## Crystals of two elements, calculated densities of states near the Fermi level

This table holds calculated densities of states near the Fermi level for 9 crystals of two elements. The calculations used PW91 and were run in SIESTA. Structures were taken from an earlier relaxation with PBEsol. The mean atomic mass needs no calculation. It is fixed by the formula.

| crystal | DOS within 0.2 eV of the Fermi level (states/eV per atom) | mean atomic mass (u) |
|---|---|---|
| HfN (NiAs type) | 0.251 | 96.2 |
| PdSe (NiAs type) | 0.463 | 92.7 |
| HfTi2 (P-6m2) | 1.036 | 91.4 |
| Nb3Ga2 (P4/mbm) | 0.405 | 83.6 |
| FeGe (P2_13) | 0.816 | 64.2 |
| Mo4N3 (I4/mmm) | 0.889 | 60.8 |
| Al4Co3 (C2/m) | 0.878 | 40.7 |
| VO2 (P4_2/mnm) | 0.459 | 27.6 |
| SiC (WC type) | 0.287 | 20.0 |

The highest density of states near the Fermi level is found for HfTi2, with 1.036 states/eV per atom. The lowest is found for HfN, with 0.251 states/eV per atom. No clear link between the density of states near the Fermi level and the mean atomic mass is seen here. PdSe and VO2 have nearly the same density of states near the Fermi level, 0.463 states/eV per atom and 0.459 states/eV per atom. Their mean atomic masses differ clearly: 92.7 u against 27.6 u.